This table reports calculated density and lattice parameter c for 7 crystals of space group C222. The calculations were made with RPBE in SIESTA 5.4.2. I obtained the mean atomic mass from the formula, not from the calculations. Volumes calculated with RPBE tend to be slightly larger than measured ones, so the densities come out slightly too low.

| crystal | density (g/cm³) | c (Å) | mean atomic mass (u) |
|---|---|---|---|
| TiSi2O6 | 2.3 | 5.879 | 22.23 |
| Si2SnO6 | 3.0 | 5.926 | 30.10 |
| HfSi2O6 | 3.5 | 6.037 | 36.74 |
| ZrSi2O6 | 2.5 | 6.065 | 27.04 |
| CuAuSn8 | 7.5 | 6.708 | 121.02 |
| Hf2SnO6 | 4.2 | 6.815 | 63.52 |
| Ta2WGe6 | 10.9 | 6.829 | 109.06 |

A larger lattice parameter c usually goes together with a higher density in this table. Compared with Si2SnO6, ZrSi2O6 has a larger lattice parameter c, 6.065 Å against 5.926 Å. Its density, however, is lower: 2.5 g/cm³ for ZrSi2O6 and 3.0 g/cm³ for Si2SnO6. Ta2WGe6 has the largest lattice parameter c in the table, at 6.829 Å, while TiSi2O6 has the smallest, at 5.879 Å.